# Mean nearest-neighbour distance and surface energy of films with (10-10) faces

This table covers 7 films with (10-10) faces. It shows the mean nearest-neighbour distance and surface energy of each. The values were computed with PET-OMat-S, using UPET 0.3.1.

```
crystal             crystal structure    film  mean nearest-neighbour distance (Å)  surface energy (J/m²)
Ni2Ge(10-10)                 P6_3/mmc  14.0 Å                               2.3796                   1.60
CoPt(10-10)                      R-3m   4.7 Å                               2.4531                   1.97
TaMn2(10-10)                 P6_3/mmc   8.2 Å                               2.4598                   2.93
FeNi(10-10)                      R-3m   4.4 Å                               2.3997                   2.29
Fe3Co3NiPd2(10-10)               P31m   7.7 Å                               2.4364                   1.91
Fe2Ni(10-10)                    P-3m1  14.0 Å                               2.4000                   2.24
AlP(10-10)                   wurtzite  10.0 Å                               2.3346                   0.79
```

The mean nearest-neighbour distance mostly grows with the surface energy. A few crystals may break this pattern. FeNi(10-10) and CoPt(10-10) go against this tendency. FeNi(10-10) has the higher surface energy, 2.29 J/m² against 1.97 J/m². Yet its mean nearest-neighbour distance is smaller, 2.3997 Å against 2.4531 Å.